**A table of distance to the site's neighbours, maximum gap near the Fermi level and change in volume per atom for point defects in crystals that contain silicon**

The distance to the site's neighbours, maximum gap near the Fermi level and change in volume per atom shown for these 8 point defects in crystals that contain silicon are calculated values, obtained with r2SCAN in GPAW 26.7.0.

| crystal | crystal structure | defect | mean distance to neighbours (Å) | max. gap near the Fermi level (eV) | change in volume (%) |
|---|---|---|---|---|---|
| SiC | wurtzite | P-doped, cell of 48 atoms | 2.162 | 2.4 | 2.40 |
| ZnSiAs2 | I-42d | 25% Ga | 2.439 | 1.3 | 1.12 |
| Si6GeC5 | P31m | Sn-doped, cell of 36 atoms | 2.183 | 1.8 | 2.15 |
| SiGe | P-6m2 | 12.5% P | 2.384 | 0.2 | -1.40 |
| Si11Ge | Pmm2 | As-doped, cell of 24 atoms | 2.438 | 0.6 | 0.06 |
| Si3Ge3N8 | P-6 | 12.5% O | 1.932 | 2.7 | 3.55 |
| Si5Ge | Cmc2_1 | 25% P | 2.339 | 0.2 | -1.13 |
| Si5Sn | P3m1 | Bi-doped, cell of 24 atoms | 2.644 | 0.2 | 0.45 |

Crystals with a larger change in volume per atom tend to have a larger maximum gap near the Fermi level as well. Bi-doped Si5Sn and As-doped Si11Ge do not fit the pattern. The change in volume per atom of Bi-doped Si5Sn, 0.45 %, is larger than that of As-doped Si11Ge, 0.06 %, but its maximum gap near the Fermi level is smaller: 0.2 eV versus 0.6 eV.